I ran WC calculations in SIESTA for 13 films that contain tungsten, and the table gives the resulting density of states near the Fermi level and work function. All structures had been relaxed with PBE first, and the calculations here were done on those.

| crystal | crystal structure | film | DOS within 0.2 eV of the Fermi level (states/eV per atom) | work function (eV) |
|---|---|---|---|---|
| WSiGe(001) | C2/m | 18.3 Å | 0.370 | 4.8 |
| W2MoSi6(001) | C2/m | 13.4 Å | 0.414 | 3.9 |
| Ta3V2WC6(11-20) | – | 9 Å, W at the surface | 0.442 | 4.3 |
| TaNbWC3(010) | Imm2 | 4.4 Å | 0.496 | 3.5 |
| WN(11-20) | WC type | 8.6 Å | 0.515 | 4.3 |
| TaW2MoN4(11-20) | P3m1 | 7.2 Å | 0.588 | 4.1 |
| VWN2(10-10) | P-3m1 | 4.9 Å | 0.618 | 4.6 |
| VWO4(010) | Cmmm | 3.4 Å | 0.700 | 4.9 |
| VW2Si6(001) | Fmmm | 6.8 Å | 0.734 | 4.4 |
| WMo(110) | P4/mmm | 4.5 Å | 0.920 | 4.4 |
| TiNi4W(100) | C2/m | 11.7 Å | 0.944 | 4.3 |
| NbWMo2(010) | Cmm2 | 4.5 Å | 0.946 | 4.3 |
| VWSi2Ge2(010) | Cmmm | 4.0 Å | 1.239 | 4.4 |

Of all the crystals in the table, VWO4(010) came out with the largest work function, 4.9 eV, while TaNbWC3(010) came out with the smallest work function, 3.5 eV. Plotting the work function against the density of states near the Fermi level for these crystals gave no clear pattern. I split the table into the 3 crystals that contain tantalum and the remainder. The mean work function was 4.0 eV for the first group and 4.4 eV for the second.